### Crystals of space group P-31m: minimum direct gap and lattice parameter a

The values in this table are calculated minimum direct gap and lattice parameter a for 11 crystals of space group P-31m, obtained with r2SCAN+rVV10 as implemented in VASP. Mean atomic masses come from the formulas, not from the calculations.

| crystal | minimum direct gap (eV) | mean atomic mass (u) | a (Å) |
|---|---|---|---|
| GaGeTe3 | 0.41 | 105.03 | 6.9608 |
| InGeTe3 | 0.96 | 114.05 | 7.1519 |
| TiPt2S6 | 1.03 | 70.04 | 6.0104 |
| BiI3 | 2.56 | 147.42 | 7.5412 |
| ZrHf2Se6 | 1.57 | 102.45 | 6.5174 |
| Pt2SnS6 | 1.56 | 77.91 | 6.1814 |
| TiSn2S6 | 0.56 | 53.07 | 6.2465 |
| AlGeTe3 | 1.47 | 96.48 | 6.9381 |
| BiBr3 | 2.94 | 112.17 | 7.0990 |
| GeSn2Se6 | 1.01 | 87.10 | 6.4981 |
| PbAs2O6 | 3.28 | 50.34 | 4.8858 |

Crystals with a higher mean atomic mass mostly have a larger lattice parameter a as well. TiPt2S6 departs from this pattern relative to TiSn2S6. Its mean atomic mass is higher, 70.04 u against 53.07 u, while its lattice parameter a is smaller, 6.0104 Å against 6.2465 Å. The lattice parameter a increases steadily in the series AlGeTe3 6.9381 Å, GaGeTe3 6.9608 Å, InGeTe3 7.1519 Å. BiI3 has the largest lattice parameter a, 7.5412 Å, while PbAs2O6 has the smallest, 4.8858 Å. The 3 crystals that contain tellurium have a mean lattice parameter a of 7.0169 Å, the others one of 6.3725 Å.